For 9 crystals that contain antimony, estimated Vickers hardness and Poisson's ratio were calculated with PET-OMat-S in UPET, and the table gives the results. Some of these crystals exist only on paper, and calculations like these do not tell whether all of them can be made.

| crystal | estimated Vickers hardness (GPa) | Poisson's ratio |
|---|---|---|
| In3Sb2P (P3m1) | 3.08 | 0.288 |
| Al2GaIn3Sb6 (P3m1) | 3.20 | 0.281 |
| Ga2In2Sb3As (R3m) | 3.46 | 0.270 |
| Al3In5Sb6P2 (Pm) | 3.58 | 0.275 |
| Al5Ga3In2Sb10 (Pm) | 3.76 | 0.258 |
| Ga7InSb8 (F-43m) | 4.00 | 0.228 |
| Al2GaInSbAs3 (Pm) | 4.65 | 0.259 |
| In2BSbAs2 (Imm2) | 4.92 | 0.260 |
| Al2Ga2SbAs3 (Cm) | 5.47 | 0.242 |

- Crystals with a higher estimated Vickers hardness mostly have a lower Poisson's ratio.
- In2BSbAs2 and Al5Ga3In2Sb10 go against this tendency. The estimated Vickers hardness of In2BSbAs2 is 4.92 GPa and that of Al5Ga3In2Sb10 is 3.76 GPa, but the Poisson's ratio of In2BSbAs2, 0.260, is higher than that of Al5Ga3In2Sb10, 0.258.
- The Poisson's ratio averages 0.256 among the 6 crystals that contain gallium and 0.274 among the rest.
- At the ends of the Poisson's ratio range stand Ga7InSb8, with 0.228, and In3Sb2P, with 0.288.